The table below gives the volume per atom, density and band gap of 6 crystals that contain indium. All values were obtained from r2SCAN+rVV10 calculations carried out in the unnamed code.

```
crystal,volume per atom (Å³),density (g/cm³),band gap (eV)
InSe (P-6m2),29.4,5.46,0.8
InSe (P6_3/mmc),29.6,5.44,0.8
InP (zinc blende),25.5,4.75,1.1
InAs (zinc blende),28.1,5.60,0.1
In3Se (Cu3Au type),26.0,6.76,0.0
In2Se3 (P-3m1),25.9,5.99,0.3
```

In general, the density tends to be lower where the band gap is larger. This tendency is not without exceptions. In2Se3 has a larger band gap than InAs (0.3 eV against 0.1 eV), yet its density is higher (5.99 g/cm³ against 5.60 g/cm³). The largest band gap in the table is that of InP (1.1 eV), and the smallest is that of In3Se (0.0 eV).